Iodine-doped crystals that contain selenium: maximum gap near the Fermi level and change in volume per atom

We report maximum gap near the Fermi level and change in volume per atom of 8 iodine-doped crystals that contain selenium, all computed with r2SCAN using the unnamed plane-wave code.

| crystal | crystal structure | defect | max. gap near the Fermi level (eV) | change in volume (%) |
|---|---|---|---|---|
| Mg2Zn2HgSe5 | I-4m2 | I-doped, cell of 50 atoms | 1.3 | 2.212 |
| Mo3Se4 | R-3 | I-doped, cell of 28 atoms | 1.3 | 1.000 |
| Zn3Al2Se6 | R3 | I-doped, cell of 44 atoms | 2.4 | 2.178 |
| Mg2ZnCdSe4 | I-42m | I-doped, cell of 32 atoms | 2.1 | 3.157 |
| SrGa2Te2Se2 | Cccm | I-doped, cell of 28 atoms | 1.2 | 1.553 |
| Zn5Be2Se3S4 | R3m | I-doped, cell of 42 atoms | 2.1 | 1.343 |
| Cd5Te2SeS2 | R3m | I-doped, cell of 30 atoms | 0.6 | 3.946 |
| Ga2Se3 | Cc | I-doped, cell of 50 atoms | 1.6 | 2.305 |

Sorting by change in volume per atom reveals no consistent pattern in the maximum gap near the Fermi level. The change in volume per atom is largest for I-doped Cd5Te2SeS2, at 3.946 %, and smallest for I-doped Mo3Se4, at 1.000 %.